Computed formation energy and volume per atom across crystals that contain gallium

The following values of formation energy and volume per atom were calculated for 11 crystals that contain gallium with LDA, using CP2K.

| crystal | structure | formation energy (eV/atom) | volume per atom (Å³) |
|---|---|---|---|
| Ga2GeBi2Te7 | P-3m1 | −0.155 | 28.6 |
| Ga3InSb2As2 | Pm | −0.181 | 26.3 |
| GaTe | P-6m2 | −0.332 | 29.2 |
| Ga2InCuO4 | P-6m2 | −1.611 | 11.6 |
| Ga4Te3Se3 | C2/m | −0.286 | 23.2 |
| GaTlTeSe | P-6m2 | −0.245 | 29.5 |
| AlGa2AsN4 | P-4m2 | −0.518 | 11.9 |
| ScGaGe2Te5 | P3m1 | −0.423 | 26.5 |
| GaCuS2 | Pmn2_1 | −0.378 | 15.3 |
| Ga5AsP4 | Imm2 | −0.404 | 20.2 |
| GaBAsN | R3m | −0.429 | 12.4 |

The formation energy ranges from −1.611 eV/atom for Ga2InCuO4 to −0.155 eV/atom for Ga2GeBi2Te7. The volume per atom and the formation energy generally rise together across the table. The tendency does not hold for GaTe and Ga3InSb2As2. The volume per atom of GaTe is larger, 29.2 Å³ against 26.3 Å³, but its formation energy, −0.332 eV/atom, is lower than that of Ga3InSb2As2, −0.181 eV/atom.